### Results for crystals that contain neodymium: density and volume per atom

For 14 crystals that contain neodymium we calculated the density and volume per atom with PBE in VASP, and the results are in the table below. The mean atomic mass in the table comes straight from the formula, not from the calculations.

```
crystal,density (g/cm³),mean atomic mass (u),volume per atom (Å³)
NdAg3Sb2 (P6/mmm),3.91,118.6,50.39
NdAl2S (P4/mmm),4.19,57.6,22.79
Nd3Si2I (P-62m),4.30,102.6,39.66
Nd3BeCl (P4/mmm),4.47,95.4,35.48
Nd2Y2Cl (P6mm),4.51,100.3,36.94
BaNd (rock salt),4.95,140.8,47.20
KNd2Sb3 (P-4m2),6.06,115.5,31.62
NdSb (rock salt),6.74,133.0,32.75
LiNd (Fd-3m),6.77,75.6,18.55
NdBi2S3 (P6mm),6.83,109.7,26.68
NdCdC (Cmcm),7.21,89.6,20.61
NdCdC (P-6m2),7.75,89.6,19.19
NdMo (Cmmm),8.72,120.1,22.86
NdMo (P3m1),8.83,120.1,22.58
```

There is a rough trend that the density is lower where the volume per atom is larger. BaNd and NdAl2S go the other way. Although the volume per atom of BaNd (47.20 Å³) is larger than that of NdAl2S (22.79 Å³), the density of BaNd (4.95 g/cm³) is higher than that of NdAl2S (4.19 g/cm³). Why is BaNd denser than NdAl2S when it has more volume per atom? Its atoms are heavier on average, at 140.8 u against 57.6 u, and that is enough to make up for the extra volume. Compare NdAl2S and NdMo (P3m1). Their volumes per atom are close, 22.79 Å³ and 22.58 Å³, while their densities are clearly apart, 4.19 g/cm³ and 8.83 g/cm³. The 3 crystals that contain antimony have a mean volume per atom of 38.25 Å³, the others one of 28.41 Å³. Of all crystals in the table, NdAg3Sb2 has the largest volume per atom (50.39 Å³) and LiNd the smallest volume per atom (18.55 Å³).